## Table of longitudinal speed of sound and Young's modulus for crystals of three elements

Calculations with CHGNet 0.3.0 in the chgnet package yield the longitudinal speed of sound and Young's modulus of the 7 crystals of three elements in the table. Unlike the other columns, the mean atomic mass is fixed by the formula alone.

```
crystal,structure,longitudinal speed of sound (km/s),Young's modulus (GPa),mean atomic mass (u)
ZnAl2O4,spinel,7.855,183.10,26
BaRuO3,cubic perovskite,5.975,151.93,57
LiNbO3,R3c,5.833,111.92,30
ZnTeO4,P2/c,4.866,93.43,43
NdRh3B,Pm-3m,4.343,75.57,93
Mn4ZnO8,C2/m,4.764,63.53,32
CsSnF3,cubic perovskite,3.045,29.58,62
```

- Where the longitudinal speed of sound is higher, the Young's modulus is mostly higher too.
- The tendency does not hold for Mn4ZnO8 and NdRh3B: the longitudinal speed of sound of Mn4ZnO8 is higher (4.764 km/s against 4.343 km/s), but its Young's modulus, 63.53 GPa, is lower than that of NdRh3B, 75.57 GPa.
- No crystal in the table exceeds the Young's modulus of ZnAl2O4 (183.10 GPa), and none falls below that of CsSnF3 (29.58 GPa).